Computed maximum lasting d-shell moment and Sommerfeld coefficient across crystals that contain titanium

For 15 crystals that contain titanium, we calculated the maximum lasting d-shell moment and Sommerfeld coefficient with PBEsol+DMFT as implemented in w2dynamics. Structural relaxation was carried out earlier with a separate method, r2SCAN. DMFT describes the paramagnet at 600 K. The mean atomic mass in the table is not a result of the calculations. It follows directly from the chemical formula.

```
crystal     structure  mean atomic mass (u)  max. lasting moment of a d shell (μB)  Sommerfeld coefficient γ (mJ/(K²·mol of atoms))
TiTa2W        Heusler                148.40                                   0.31                                            4.180
TiIr        CsCl type                120.04                                   0.18                                            4.703
Ti3Mo2           R-3m                 67.10                                   0.17                                            3.628
MgZr2Ti        P4/mmm                 63.66                                   0.08                                            2.186
TiGa5Fe2       I4/mmm                 63.52                                   1.74                                           15.362
TiWSi4           F222                 57.34                                   0.08                                            0.763
TiVGe          P4/nmm                 57.15                                   0.15                                            1.804
TiCoSiGe       Pmn2_1                 51.88                                   0.11                                            1.528
Ba2TiMoO6       Fm-3m                 51.45                                   1.36                                            3.102
Zr5TiO6           P-6                 50.00                                   0.00                                            0.090
Ti2S         P6_3/mmc                 42.60                                   0.10                                            1.797
Ti2Al        P6_3/mmc                 40.91                                   0.30                                            3.253
TiVS4          I4_1md                 37.84                                   0.57                                            2.047
ZrTi3N4        I4/mmm                 36.36                                   0.11                                            1.201
Mg2Ti3GaO8       R-3m                 27.85                                   0.52                                            3.272
```

TiGa5Fe2 shows the largest Sommerfeld coefficient, 15.362 mJ/(K²·mol of atoms). At the other end, Zr5TiO6 has the smallest Sommerfeld coefficient, 0.090 mJ/(K²·mol of atoms). The Sommerfeld coefficient mostly increases with the maximum lasting d-shell moment, so a larger maximum lasting d-shell moment usually means a larger Sommerfeld coefficient. Ba2TiMoO6 and TiIr run against this tendency. Ba2TiMoO6 has the larger maximum lasting d-shell moment of the two (1.36 μB against 0.18 μB), yet its Sommerfeld coefficient is smaller (3.102 mJ/(K²·mol of atoms) against 4.703 mJ/(K²·mol of atoms)). The comparison of TiVS4 with Ti3Mo2 also departs from the tendency. The maximum lasting d-shell moment is 0.57 μB for TiVS4 and 0.17 μB for Ti3Mo2, so it is larger for TiVS4. The Sommerfeld coefficient of TiVS4, 2.047 mJ/(K²·mol of atoms), is nonetheless smaller than the 3.628 mJ/(K²·mol of atoms) obtained for Ti3Mo2.